### Table of volumes per atom for crystals of space group P1 that contain phosphorus

This table covers 10 crystals of space group P1 that contain phosphorus. Their volumes per atom were calculated with PET-OMat-S using UPET 0.3.1. Unlike the other columns, the mean atomic mass requires no calculation beyond the formula.

| crystal | volume per atom (Å³) | mean atomic mass (u) |
|---|---|---|
| Al2In2As3P | 25.6 | 67.42 |
| Al2Ga3InAs4P2 | 23.6 | 61.63 |
| Sc2Al6Ga3InP12 | 22.2 | 39.48 |
| AlGa4InAs3P3 | 23.1 | 61.53 |
| In4BiAsP2 | 30.4 | 100.64 |
| AlGaBiP | 26.7 | 84.16 |
| GaInAsP | 25.0 | 72.61 |
| In4As2PN | 24.9 | 81.76 |
| In12BiSb2As3P6 | 29.9 | 93.37 |
| Mg2Zn2Si4P3N5 | 13.8 | 28.42 |

Of the crystals listed, In4BiAsP2 has the largest volume per atom, 30.4 Å³, and Mg2Zn2Si4P3N5 the smallest, 13.8 Å³. Crystals with a higher mean atomic mass tend to have a larger volume per atom as well. Against the trend, In4As2PN combines a higher mean atomic mass than Al2In2As3P (81.76 u versus 67.42 u) with a smaller volume per atom (24.9 Å³ versus 25.6 Å³). A mean volume per atom of 29.0 Å³ holds for the 3 crystals that contain bismuth. For the remaining crystals it is 22.6 Å³.